**Band gaps of crystals that contain cadmium**

In this section we compare 11 crystals that contain cadmium. With B3LYP in Quantum ESPRESSO, we calculate their band gaps, which the table lists. The calculations use crystal structures that we relax beforehand with PBEsol. The formula of each crystal fixes its mean atomic mass, so this column is not a result of the calculations.

| crystal | structure | band gap (eV) | mean atomic mass (u) |
|---|---|---|---|
| Mg5CdS6 | P31m | 4.509 | 36 |
| V2ZnCdO7 | C2 | 4.134 | 36 |
| Na4ZnCdS4 | I222 | 3.478 | 40 |
| V2Cd2O7 | C2/m | 4.151 | 40 |
| Mg2CdS3 | Cmc2_1 | 4.110 | 43 |
| Na2CdS2 | Ibam | 3.090 | 45 |
| LiCdP | half-Heusler | 1.783 | 50 |
| CdO | zinc blende | 1.162 | 64 |
| MgCd5S6 | P31m | 2.831 | 65 |
| CdS | wurtzite | 2.459 | 72 |
| CdHgPBr | Pmm2 | 2.026 | 106 |

The band gap ranges from 1.162 eV for CdO up to 4.509 eV for Mg5CdS6. As a rule, the table shows a smaller band gap for crystals whose mean atomic mass is higher. The trend breaks for MgCd5S6 and LiCdP. Although the mean atomic mass of MgCd5S6 is higher (65 u, compared with 50 u for LiCdP), the band gap of MgCd5S6 is larger (2.831 eV, compared with 1.783 eV).